The values below are calculated with PBEsol in the unnamed code and cover the elastic constant C13 and minimum optical phonon frequency of 14 crystals that contain germanium.

```
crystal     structure  C13 (GPa)  min. optical phonon at Γ (cm⁻¹)
Hg2GeSnAs4        I-4      47.16                             21.7
Ge11Sn           P3m1      26.34                             34.0
GeSn         wurtzite      23.00                             36.0
Sr6SiGeO2      P4/mmm      22.88                             54.4
Ga4GeSb2Se      I-42m      38.55                             54.6
ZnCu2GeSe4        I-4      57.56                             60.1
MoGeO2           R-3m      46.28                             75.7
Al2GeSe         I-42d      45.32                             79.0
TiNiGe          P-62m     133.93                             84.2
RuSiGe         P4/nmm      86.14                            116.3
TiWGe2           P4mm     118.60                            125.2
ZrHfTiGeO8        I-4     128.34                            136.2
Ru4Si3Ge           R3     130.17                            149.8
MgGeO3            R-3      82.56                            197.1
```

The data show a broad trend in which the elastic constant C13 is higher where the minimum optical phonon frequency is higher. MgGeO3 departs from this trend: its minimum optical phonon frequency is higher than that of TiNiGe (197.1 cm⁻¹ against 84.2 cm⁻¹), yet its elastic constant C13 is lower (82.56 GPa against 133.93 GPa).

The highest minimum optical phonon frequency belongs to MgGeO3, with 197.1 cm⁻¹. At the other end, the minimum optical phonon frequency of Hg2GeSnAs4 is lowest, with 21.7 cm⁻¹. Separating the 3 crystals that contain tin from the rest gives mean values of minimum optical phonon frequency of 30.6 cm⁻¹ and 103.0 cm⁻¹, respectively.